Here we have 11 crystals of space group I2_12_12_1. For each one the table gives the Debye temperature, lattice parameter b, Poisson's ratio and lattice parameter c. These are calculated values, from r2SCAN runs in VASP.

```
crystal,elastic Debye temperature (K),b (Å),Poisson's ratio,c (Å)
InAgTeSe,165.0,6.3951,0.36,12.3211
CdSiSbAs,261.8,6.2057,0.29,11.5066
AlGaBiAs,267.4,6.0225,0.25,11.9292
AlGaSbAs,320.7,5.9240,0.25,11.7886
SiSn,333.8,5.9915,0.23,11.9841
CdSiAsP,342.2,5.8443,0.28,10.7086
MgGeAsP,348.7,5.8919,0.29,10.8672
MgSiAsP,407.9,5.8476,0.29,10.4385
AlGaAsP,428.7,5.5694,0.23,11.1121
SiGe,475.3,5.5482,0.20,11.0946
SiC,1002.0,4.4758,0.21,8.9671
```

Now compare lattice parameter b and Debye temperature. Crystals with a larger lattice parameter b mostly have a lower Debye temperature. This is a tendency, not a strict rule. The trend does not hold for every pair. Compare SiSn with AlGaSbAs. The lattice parameter b of SiSn is 5.9915 Å, that of AlGaSbAs is 5.9240 Å. But the Debye temperature of SiSn is higher, at 333.8 K against 320.7 K. Start with the extremes. SiC has the highest Debye temperature in the table, at 1002.0 K. InAgTeSe has the lowest, at 165.0 K.